Results for crystals of space group Cmc2_1: minimum direct gap and mean nearest-neighbour distance

The table lists 9 crystals of space group Cmc2_1 with their minimum direct gap and mean nearest-neighbour distance. We calculated these values with PBE+D3(BJ), using VASP.

```
crystal,minimum direct gap (eV),mean nearest-neighbour distance (Å)
HfGeTe4,0.201,2.74
In3BN4,0.308,1.86
In2Te5,0.806,2.83
SiP,1.154,2.26
SnO,1.523,2.17
MgSn2O3,1.705,2.07
BrF3,2.279,1.88
Al3BN4,3.895,1.73
H2O,5.813,1.01
```

- We observe an inverse trend between the mean nearest-neighbour distance and the minimum direct gap. Exceptions may occur.
- An exception appears for SnO and In3BN4. Their mean nearest-neighbour distances are 2.17 Å and 1.86 Å, so the mean nearest-neighbour distance of SnO is larger. Their minimum direct gaps are 1.523 eV and 0.308 eV, so the minimum direct gap of SnO is larger.
- The 3 crystals that contain oxygen have a mean minimum direct gap of 3.014 eV. The remaining crystals average 1.440 eV.
- The minimum direct gap spans from 0.201 eV for HfGeTe4 to 5.813 eV for H2O.